### Crystals of space group P3m1: calculated volume per atom and band gap

The volume per atom and band gap shown here for 8 crystals of space group P3m1 were obtained by calculation, with PBE as the method and VASP 6.6.1 as the program.

```
crystal	volume per atom (Å³)	band gap (eV)
In3BiSb2	37.7	0.0
AlIn2As3	27.5	0.0
Nb2WSe5	22.0	0.0
Al3BAs4	21.2	0.1
WSi4	17.0	0.0
GaB2As3	17.0	1.2
AlGa2N3	11.4	2.2
Al5GaN6	10.8	3.3
```

Among the crystals, 3 contain gallium. Their mean band gap is 2.2 eV, whereas that of the others is 0.0 eV. As a rule, though not a strict one, the crystals with a larger band gap are those with a smaller volume per atom. One exception is Al3BAs4 compared with WSi4. Although the band gap of Al3BAs4 is larger, at 0.1 eV against 0.0 eV, its volume per atom of 21.2 Å³ is larger than the 17.0 Å³ of WSi4. Calculations with PBE generally underestimate band gaps relative to measured ones.